Crystals that contain silicon: minimum direct gaps

For 9 crystals that contain silicon we computed the minimum direct gaps at the rSCAN level in VASP 6.6.1. The results are given in the following table. The geometries come from an earlier relaxation with r2SCAN. The mean atomic mass column is derived from the formula alone and is not part of the computed results.

| crystal | structure | mean atomic mass (u) | minimum direct gap (eV) |
|---|---|---|---|
| SiGeO4 | P6_3mc | 27 | 5.1 |
| TiSi3O8 | P-4m2 | 22 | 4.7 |
| LuInSi2O7 | C2 | 42 | 4.2 |
| TiSiC2 | P3m1 | 25 | 1.5 |
| Si4GeSn3 | P-43m | 68 | 0.7 |
| Mg2Si | antifluorite | 26 | 2.4 |
| LuYSi2O7 | C2 | 39 | 5.3 |
| Si9C | I-4 | 26 | 1.4 |
| ZrSi3O8 | P-4m2 | 25 | 5.2 |

Comparing the minimum direct gap with the mean atomic mass across the table shows no clear pattern.